### Young's modulus, lattice parameter c and elastic constant C13 for crystals of space group P4/nmm

For 9 crystals of space group P4/nmm I ran LDA calculations in GPAW 26.7.0. The table gives the resulting Young's modulus, lattice parameter c and elastic constant C13.

```
crystal  Young's modulus (GPa)  c (Å)  C13 (GPa)
PbClF                       63   7.06      52.74
BaClF                       59   7.06      43.76
CaClF                       92   6.63      54.75
CaZnSbF                     34   8.95      42.74
CaAgTeF                     77   9.34      52.67
NaCuS                       80   6.48      42.06
SrClF                       79   6.80      49.74
CsLiSe                      37   7.70      18.07
NaCuSe                      63   6.69      35.47
```

CaClF has the highest Young's modulus in the table, 92 GPa. CaZnSbF has the lowest, 34 GPa. The lattice parameter c and the Young's modulus tend to move in opposite directions here. CaAgTeF and BaClF go against this. CaAgTeF has the larger lattice parameter c (9.34 Å against 7.06 Å), yet its Young's modulus is higher: 77 GPa against 59 GPa.